### Computed distance to the site's neighbours, density of states near the Fermi level and substitution energy across point defects in crystals that contain ruthenium

For 7 point defects in crystals that contain ruthenium, distance to the site's neighbours, density of states near the Fermi level and substitution energy were computed with Quantum ESPRESSO at the PBEsol level and are collected below.

```json
[
  {"crystal": "RuO2", "crystal structure": "P4_2/mnm", "defect": "Br-doped, cell of 24 atoms", "mean distance to neighbours (Å)": 2.290, "DOS within 0.4 eV of the Fermi level (states/eV per atom)": 0.650, "substitution energy (eV)": 3.801},
  {"crystal": "TiRu3O8", "crystal structure": "Cmmm", "defect": "Cl-doped, cell of 24 atoms", "mean distance to neighbours (Å)": 2.235, "DOS within 0.4 eV of the Fermi level (states/eV per atom)": 0.600, "substitution energy (eV)": 2.354},
  {"crystal": "Al7CuRu8", "crystal structure": "I4/mmm", "defect": "In-doped, cell of 32 atoms", "mean distance to neighbours (Å)": 2.646, "DOS within 0.4 eV of the Fermi level (states/eV per atom)": 0.839, "substitution energy (eV)": 1.932},
  {"crystal": "IrRu", "crystal structure": "R-3m", "defect": "Ag-doped, cell of 32 atoms", "mean distance to neighbours (Å)": 2.737, "DOS within 0.4 eV of the Fermi level (states/eV per atom)": 0.939, "substitution energy (eV)": 1.422},
  {"crystal": "RuB2", "crystal structure": "Pmmn", "defect": "Co-doped, cell of 24 atoms", "mean distance to neighbours (Å)": 2.115, "DOS within 0.4 eV of the Fermi level (states/eV per atom)": 0.303, "substitution energy (eV)": 0.782},
  {"crystal": "AlRu", "crystal structure": "CsCl type", "defect": "Fe-doped, cell of 32 atoms", "mean distance to neighbours (Å)": 2.610, "DOS within 0.4 eV of the Fermi level (states/eV per atom)": 0.716, "substitution energy (eV)": 0.448},
  {"crystal": "IrRuO4", "crystal structure": "P-42_1m", "defect": "Al-doped, cell of 24 atoms", "mean distance to neighbours (Å)": 1.913, "DOS within 0.4 eV of the Fermi level (states/eV per atom)": 0.480, "substitution energy (eV)": -4.480}
]
```

Among all entries, Ag-doped IrRu has the highest density of states near the Fermi level at 0.939 states/eV per atom, while Co-doped RuB2 has the lowest at 0.303 states/eV per atom. A larger distance to the site's neighbours mostly goes with a higher density of states near the Fermi level, though not in every case. This does not hold for Co-doped RuB2 and Al-doped IrRuO4: Co-doped RuB2 has the larger distance to the site's neighbours (2.115 Å against 1.913 Å), but its density of states near the Fermi level is lower (0.303 states/eV per atom against 0.480 states/eV per atom).

Here the defects carry no charge, and their energies assume atoms are exchanged with the pure elements.